Table: lattice parameter c, mean nearest-neighbour distance and elastic constant C11 of crystals of space group I-42d that contain arsenic

For 8 crystals of space group I-42d that contain arsenic, the lattice parameter c, mean nearest-neighbour distance and elastic constant C11 were calculated with r2SCAN using the unnamed code, and the results are collected in the table below. The mean atomic mass needs no calculation, since it follows from the formula alone.

\begin{tabular}{lrrrr}
\hline
crystal & mean atomic mass (u) & c (Å) & mean nearest-neighbour distance (Å) & C11 (GPa) \\
\hline
ZnSiAs2 & 61 & 10.931 & 2.3875 & 122.4 \\
ZnGeAs2 & 72 & 11.204 & 2.4451 & 110.3 \\
MgSiAs2 & 51 & 10.692 & 2.4239 & 106.0 \\
CdSiAs2 & 73 & 10.940 & 2.4363 & 104.9 \\
AlInAs2 & 73 & 11.730 & 2.5056 & 99.1 \\
CdGeAs2 & 84 & 11.298 & 2.4963 & 92.5 \\
CdSnAs2 & 95 & 12.026 & 2.6337 & 77.6 \\
CdPbAs2 & 117 & 12.408 & 2.6751 & 65.8 \\
\hline
\end{tabular}

Of the crystals in the table, ZnSiAs2 has the highest elastic constant C11 (122.4 GPa) and CdPbAs2 the lowest elastic constant C11 (65.8 GPa). The elastic constant C11 and the mean atomic mass broadly move in opposite directions. A crystal with a higher elastic constant C11 will usually have a lower mean atomic mass, though not always. The trend does not hold everywhere. Compare ZnSiAs2 and MgSiAs2, with an elastic constant C11 of 122.4 GPa and 106.0 GPa respectively. Although ZnSiAs2 has the higher elastic constant C11, its mean atomic mass of 61 u is higher than the 51 u found for MgSiAs2. The series CdSiAs2 104.9 GPa, CdGeAs2 92.5 GPa, CdSnAs2 77.6 GPa, CdPbAs2 65.8 GPa differs in one element only, taken successively down its group. Along it, the elastic constant C11 falls each time.